### Band gap, density and volume per atom of crystals that contain tin

Consider the 10 crystals that contain tin in the table below, whose band gap, density and volume per atom have been obtained from HSE06 calculations run in the unnamed plane-wave code. The mean atomic mass is fixed by the formula, so it is not among the calculated results.

```
crystal     structure  mean atomic mass (u)  band gap (eV)  density (g/cm³)  volume per atom (Å³)
Zr2TiSnO8        Pmma                  39.8           3.63             5.51                  12.0
SrSnO3         I4/mcm                  50.9           3.54             6.41                  13.2
Si3Sn3N8         Imm2                  39.5           2.87             6.19                  10.6
SiGe2Sn3N8         Cm                  45.8           2.06             6.83                  11.1
SnPbTe2        P4/mmm                 145.3           0.33             7.23                  33.4
SnTe        rock salt                 123.2           0.23             6.38                  32.1
SnPb            I-4m2                 163.0           0.00             9.13                  29.6
SiSnP2          I-42d                  52.2           0.00             4.05                  21.4
AuSn        rock salt                 157.8           0.00            11.32                  23.2
InSn        NiAs type                 116.8           0.00             6.67                  29.1
```

If we order the crystals by mean atomic mass, the band gap mostly decreases along the list, so a higher mean atomic mass tends to come with a smaller band gap. SnPbTe2 and SiSnP2 go against this tendency. SnPbTe2 has the higher mean atomic mass (145.3 u against 52.2 u), yet its band gap is larger: 0.33 eV against 0.00 eV.